Calculations with PBEsol in VASP provided the surface energy and work function of 14 films with (010) faces that contain tin, which are listed in the table below.

| crystal | crystal structure | film | surface energy (J/m²) | work function (eV) |
|---|---|---|---|---|
| Ba2Sn(010) | Pnma | 5.5 Å | 0.434 | 2.1 |
| In2AuSn2(010) | Fmm2 | 9.7 Å | 0.447 | 4.2 |
| AuPdSn8(010) | C222 | 11.6 Å | 0.453 | 4.1 |
| CdAuSn8(010) | C222 | 5.9 Å | 0.471 | 3.9 |
| In5Sn(010) | C2/m | 6.8 Å | 0.472 | 4.1 |
| InSn(010) | C2/m | 5.1 Å | 0.477 | 4.1 |
| CuAg3Sn2(010) | Immm | 8.4 Å | 0.874 | 4.4 |
| InPtSn(010) | Pmmn | 6.8 Å | 0.911 | 4.5 |
| Si3Sn2C(010) | Imm2 | 17.7 Å | 1.132 | 4.4 |
| CuAuSn2(010) | Imm2 | 15.7 Å | 1.185 | 4.5 |
| PdSn(010) | Pnma | 5.9 Å | 1.203 | 4.4 |
| NiCu2Sn(010) | P2_1/m | 8.6 Å | 1.238 | 4.7 |
| Y2Al3SiSn(010) | Cm | 8.2 Å | 1.244 | 4.0 |
| Si2GeSnC2(010) | Cm | 5.2 Å | 1.492 | 5.0 |

Of all entries, Si2GeSnC2(010) shows the highest surface energy and Ba2Sn(010) the lowest, with values of 1.492 J/m² and 0.434 J/m². A crystal with a higher surface energy usually also has a larger work function, with some exceptions.

Y2Al3SiSn(010) and CuAg3Sn2(010) run against this tendency. Y2Al3SiSn(010) has the higher surface energy of the two (1.244 J/m² and 0.874 J/m²), while its work function is smaller (4.0 eV and 4.4 eV). The mean surface energy is 1.289 J/m² among the 3 crystals that contain silicon and 0.742 J/m² among the others.